# Crystals of space group Cm compared by density, volume per atom and minimum direct gap

Calculations with PBE in VASP 6.6.1 provided the density, volume per atom and minimum direct gap of 14 crystals of space group Cm, which are summarized in the table below. The mean atomic mass listed in the table is not a calculated result. It follows directly from the chemical formula.

```json
[
  {"crystal": "SiO2", "density (g/cm³)": 1.722, "volume per atom (Å³)": 19.3, "mean atomic mass (u)": 20.03, "minimum direct gap (eV)": 5.5},
  {"crystal": "B5AsP2N2", "density (g/cm³)": 3.778, "volume per atom (Å³)": 9.6, "mean atomic mass (u)": 21.89, "minimum direct gap (eV)": 0.2},
  {"crystal": "Zn2Al3GaO8", "density (g/cm³)": 4.678, "volume per atom (Å³)": 10.4, "mean atomic mass (u)": 29.24, "minimum direct gap (eV)": 2.2},
  {"crystal": "Al3InN4", "density (g/cm³)": 4.396, "volume per atom (Å³)": 11.9, "mean atomic mass (u)": 31.47, "minimum direct gap (eV)": 2.1},
  {"crystal": "AlInBN3", "density (g/cm³)": 4.930, "volume per atom (Å³)": 10.9, "mean atomic mass (u)": 32.44, "minimum direct gap (eV)": 0.9},
  {"crystal": "Sc2InBN4", "density (g/cm³)": 3.918, "volume per atom (Å³)": 14.4, "mean atomic mass (u)": 33.95, "minimum direct gap (eV)": 0.8},
  {"crystal": "YInB2N4", "density (g/cm³)": 4.549, "volume per atom (Å³)": 12.8, "mean atomic mass (u)": 35.17, "minimum direct gap (eV)": 0.7},
  {"crystal": "Al3Ga4InN8", "density (g/cm³)": 5.151, "volume per atom (Å³)": 11.8, "mean atomic mass (u)": 36.67, "minimum direct gap (eV)": 1.7},
  {"crystal": "Al5GaAs4P2", "density (g/cm³)": 3.463, "volume per atom (Å³)": 22.6, "mean atomic mass (u)": 47.19, "minimum direct gap (eV)": 1.7},
  {"crystal": "Ga5AsP4", "density (g/cm³)": 4.247, "volume per atom (Å³)": 21.4, "mean atomic mass (u)": 54.74, "minimum direct gap (eV)": 1.2},
  {"crystal": "Si7Ge4Sn3", "density (g/cm³)": 4.116, "volume per atom (Å³)": 24.3, "mean atomic mass (u)": 60.23, "minimum direct gap (eV)": 0.4},
  {"crystal": "AlGaSbAs", "density (g/cm³)": 4.562, "volume per atom (Å³)": 26.7, "mean atomic mass (u)": 73.35, "minimum direct gap (eV)": 0.3},
  {"crystal": "Al8GaInSb10", "density (g/cm³)": 4.362, "volume per atom (Å³)": 30.8, "mean atomic mass (u)": 80.90, "minimum direct gap (eV)": 0.7},
  {"crystal": "ZnCdHg2S4", "density (g/cm³)": 5.894, "volume per atom (Å³)": 24.9, "mean atomic mass (u)": 88.40, "minimum direct gap (eV)": 0.3}
]
```

When the crystals are compared pairwise, the one with the larger volume per atom mostly has the higher mean atomic mass too. Against this trend, SiO2 has a larger volume per atom than AlInBN3 (19.3 Å³ versus 10.9 Å³), and still the mean atomic mass of SiO2 is lower: 20.03 u against 32.44 u. If the table is split into the 6 crystals that contain nitrogen and the remainder, the mean volume per atom is 11.9 Å³ in the first group and 22.6 Å³ in the second.